Using PW91 as implemented in ABINIT, the minimum direct gaps were computed for 9 crystals that contain oxygen. The table summarizes these values. All structures had first been relaxed using PBEsol, and these calculations start from the relaxed geometries. The column for mean atomic mass comes from the chemical formula alone and not from the calculations.

```
crystal	structure	mean atomic mass (u)	minimum direct gap (eV)
SnO2	P3_121	50	1.88
TiWO5	Pmc2_1	45	2.39
Sr2CaWO6	Pmmn	50	2.97
Al3InO6	R3	29	3.84
Y3GaO6	R3	43	4.45
LiTaO3	R-3	47	4.54
MgCdC2O6	R-3	26	4.65
LuAl3O6	R3	35	5.30
Li8HfO6	R-3	22	5.79
```

In this set, Li8HfO6 stands at the top in minimum direct gap, with 5.79 eV, and SnO2 at the bottom, with 1.88 eV. As a rule, though not without exceptions, the crystals whose mean atomic mass is higher are those whose minimum direct gap is smaller. Not every pair follows this rule. With 47 u against 29 u, LiTaO3 has a higher mean atomic mass than Al3InO6, but its minimum direct gap is larger: 4.54 eV compared with 3.84 eV.